### Distance to the site's neighbours and change in volume per atom of titanium-doped crystals

The distance to the site's neighbours and change in volume per atom tabulated here were calculated for 8 titanium-doped crystals. The calculations used PBE and were run in the unnamed plane-wave code.

```
crystal     crystal structure                                                                defect  mean distance to neighbours (Å)  change in volume (%)
TaNb3C3                   R3m  Ti-doped, +1.5% biaxial strain in the (0001) plane, cell of 28 atoms                            2.149                 -0.30
Ta2Nb3N5                P-6m2                                            Ti-doped, cell of 40 atoms                            2.223                 -0.52
YSc2In2N5                 R3m                                            Ti-doped, cell of 40 atoms                            2.237                 -1.86
Y2Si2O7                  C2/m                                            Ti-doped, cell of 44 atoms                            2.114                 -2.29
Ta2O5                    Cmmm                                            Ti-doped, cell of 28 atoms                            1.999                 -0.66
Ta3S2                    Aem2                                            Ti-doped, cell of 40 atoms                            2.430                 -0.13
SrFe2P4O14                P-1                                            Ti-doped, cell of 42 atoms                            1.965                  0.48
YAlInN3                  P3m1                                            Ti-doped, cell of 54 atoms                            2.209                  0.30
```

In terms of distance to the site's neighbours, Ti-doped Ta3S2 (2.430 Å) and Ti-doped SrFe2P4O14 (1.965 Å) mark the two ends of the range. Within this set, knowing the change in volume per atom of a crystal says little about its distance to the site's neighbours.